Volume per atom and density across crystals of four elements

Below you'll find volume per atom and density for 19 crystals of four elements. These are calculated values. I used VASP with PBEsol.

| crystal | structure | volume per atom (Å³) | density (g/cm³) |
|---|---|---|---|
| SrTiNi2P2 | R3m | 16.748 | 5.202 |
| W2Mo2Si5Ge3 | Amm2 | 13.922 | 9.123 |
| CoCu3Pt4O8 | R-3m | 10.681 | 11.251 |
| AlGaBP3 | Imm2 | 17.117 | 3.241 |
| Ga2InSbAs2 | Imm2 | 26.307 | 5.532 |
| Co2Ni2SiGe | Pm | 10.845 | 8.574 |
| ZrNbNi4Si4 | Cmmm | 13.025 | 6.773 |
| SnPbTeSe | P2/m | 29.731 | 7.435 |
| V2FeCuO7 | C2 | 11.695 | 4.302 |
| NaLaCo4O8 | F-43m | 10.707 | 5.823 |
| Co2CuS2O2 | Imma | 11.515 | 5.717 |
| Ba2ZrSnO6 | I4/m | 14.299 | 6.742 |
| Bi3SbTe3S3 | Cm | 29.595 | 6.888 |
| Mn3Al5CdCu3 | P4mm | 13.233 | 6.303 |
| In4SiPbP4 | Amm2 | 23.348 | 5.821 |
| Cu4BiP3S4 | Pm | 18.567 | 5.100 |
| NbV2CN2 | Immm | 9.327 | 6.968 |
| La2CdPtGe2 | P-6m2 | 23.611 | 8.563 |
| Ga3B3As2N4 | Cm | 11.103 | 5.577 |

Sorting by density doesn't put the volumes per atom in any clear order. For reference: density equals mean atomic mass over volume per atom. Take mass in u and volume in Å³, then multiply by 1.6605 for g/cm³. Ga2InSbAs2 and Ga3B3As2N4 are close in density (5.532 g/cm³, 5.577 g/cm³) but not in volume per atom (26.307 Å³, 11.103 Å³). Group the crystals by whether they contain cobalt. The 4 that do have a mean volume per atom of 10.937 Å³. The others come to 18.109 Å³. The largest volume per atom in the table belongs to SnPbTeSe (29.731 Å³). The smallest belongs to NbV2CN2 (9.327 Å³).